We look at 10 films with (11-20) faces in this table. The maximum atomic spin moment and work function were calculated with PBE, using SIESTA. We did not relax the structures with the same method. That step was done with PBEsol.

```
crystal          crystal structure   film  max. spin moment of an atom (μB)  work function (eV)
Co3Ge2(11-20)                P-6m2  7.8 Å                              1.04               4.632
AlCo(11-20)                WC type  6.8 Å                              1.16               3.956
MgNiO2(11-20)                 R-3m  6.0 Å                              1.42               3.773
CoCu(11-20)                WC type  4.9 Å                              1.88               4.122
TaCo2Cu(11-20)                P3m1  4.0 Å                              1.90               3.570
CoNiCu(11-20)                 P3m1  4.9 Å                              1.91               4.013
CoPt(11-20)                WC type  8.0 Å                              2.07               4.659
CoRh(11-20)                WC type  6.5 Å                              2.07               4.093
Sc2V(11-20)                  P-6m2  7.0 Å                              2.78               3.086
Cr3Te2Se(11-20)              P-6m2  3.8 Å                              4.30               4.171
```

Of all crystals here, Cr3Te2Se(11-20) has the largest maximum atomic spin moment: 4.30 μB. Co3Ge2(11-20) has the smallest maximum atomic spin moment: 1.04 μB. The work function and the maximum atomic spin moment do not follow each other in any clear way in this set. The 7 crystals that contain cobalt have a mean maximum atomic spin moment of 1.72 μB. For the others the mean is 2.83 μB.